**Table of minimum direct gap, electron affinity and ionisation energy for sheets that contain tellurium**

Here are 6 sheets that contain tellurium with their minimum direct gap, electron affinity and ionisation energy. The values were calculated with optB86b-vdW, using VASP. The structures were not relaxed with the same method. That step had been done with r2SCAN+D3(BJ) beforehand.

| crystal | form | minimum direct gap (eV) | electron affinity (eV) | ionisation energy (eV) |
|---|---|---|---|---|
| TiGeTe6 | 2 layers | 0.4 | 4.57 | 4.90 |
| Sn4TeSe4S3 | 2 layers | 0.6 | 5.44 | 6.03 |
| GaTe | 3 layers | 1.1 | 4.15 | 4.91 |
| As2Te3 | 2 layers | 0.6 | 4.35 | 4.87 |
| AsPTe3 | single layer | 0.7 | 4.24 | 4.65 |
| BiSbTe3 | single layer | 1.0 | 4.52 | 5.28 |

On the whole, the electron affinity goes down as the minimum direct gap goes up: where the minimum direct gap is larger, the electron affinity is mostly smaller. Compare Sn4TeSe4S3 with TiGeTe6: the minimum direct gap is 0.6 eV for Sn4TeSe4S3 and 0.4 eV for TiGeTe6, so Sn4TeSe4S3 has the larger minimum direct gap. Even so, its electron affinity of 5.44 eV is larger than the 4.57 eV of TiGeTe6.